Calculated density, lattice parameter a and formation energy for crystals of space group Pm-3m that contain bromine

For 9 crystals of space group Pm-3m that contain bromine, the density, lattice parameter a and formation energy given here come from PET-OMAD-S calculations run in UPET. The mean atomic mass needs no calculation of the crystal and is derived from the formula alone.

| crystal | density (g/cm³) | mean atomic mass (u) | a (Å) | formation energy (eV/atom) |
|---|---|---|---|---|
| RbNa3Br4 | 3.187 | 59.26 | 6.274 | −1.64 |
| Li4Br3Cl | 3.307 | 37.87 | 5.338 | −1.70 |
| Rb3NaBr4 | 3.321 | 74.88 | 6.690 | −1.75 |
| NaLi3Br4 | 3.491 | 45.43 | 5.571 | −1.63 |
| Cs3KBr4 | 3.554 | 94.68 | 7.073 | −1.86 |
| Cs3RbBr4 | 3.703 | 100.48 | 7.117 | −1.87 |
| La3GaBr3 | 5.425 | 103.74 | 6.058 | −1.47 |
| Cu3AgBr4 | 6.538 | 77.27 | 5.395 | −0.17 |
| GaBi3Br3 | 7.115 | 133.77 | 6.023 | −0.24 |

Cs3RbBr4 has the largest lattice parameter a in the table (7.117 Å), and Li4Br3Cl has the smallest lattice parameter a (5.338 Å). Where the lattice parameter a is larger, the formation energy is mostly lower.

Compare La3GaBr3 with Li4Br3Cl: the lattice parameter a is 6.058 Å against 5.338 Å, while the formation energy is −1.47 eV/atom against −1.70 eV/atom, so the formation energy of La3GaBr3 is higher despite its larger lattice parameter a. La3GaBr3 and GaBi3Br3 have nearly the same lattice parameter a (6.058 Å and 6.023 Å) but clearly different formation energies (−1.47 eV/atom and −0.24 eV/atom). The 3 crystals that contain rubidium have a mean lattice parameter a of 6.694 Å, the others one of 5.910 Å.